# Table of minimum direct gaps for crystals of space group Pm

The table below lists the minimum direct gaps of 14 crystals of space group Pm, calculated with rev-vdW-DF2 in VASP 6.6.1. The column for the mean atomic mass is taken from the formula rather than from the calculations.

| crystal | minimum direct gap (eV) | mean atomic mass (u) |
|---|---|---|
| Si3Ge | 0.610 | 39 |
| Mg2ZnGe3O6 | 1.721 | 36 |
| ScB3N4 | 0.895 | 17 |
| SiAs2TeO8 | 1.989 | 36 |
| Mo4Se7S | 1.095 | 81 |
| Pb8Se5S3 | 0.319 | 134 |
| HfPtSe2S2 | 0.672 | 99 |
| Ge4Te3S | 0.315 | 88 |
| Mo4Te7S | 0.738 | 109 |
| Mo4TeSe3S4 | 1.093 | 73 |
| MgSnO2 | 1.819 | 44 |
| Pb8TeSe5S2 | 0.246 | 140 |
| GeBiSbTe4 | 0.313 | 131 |
| Mo4TeSe4S3 | 1.144 | 77 |

The minimum direct gap mostly falls as the mean atomic mass rises. Mo4Se7S does not fit this tendency. Its mean atomic mass is higher than that of Si3Ge (81 u against 39 u), yet its minimum direct gap is larger (1.095 eV against 0.610 eV). The minimum direct gap ranges from 0.246 eV for Pb8TeSe5S2 up to 1.989 eV for SiAs2TeO8.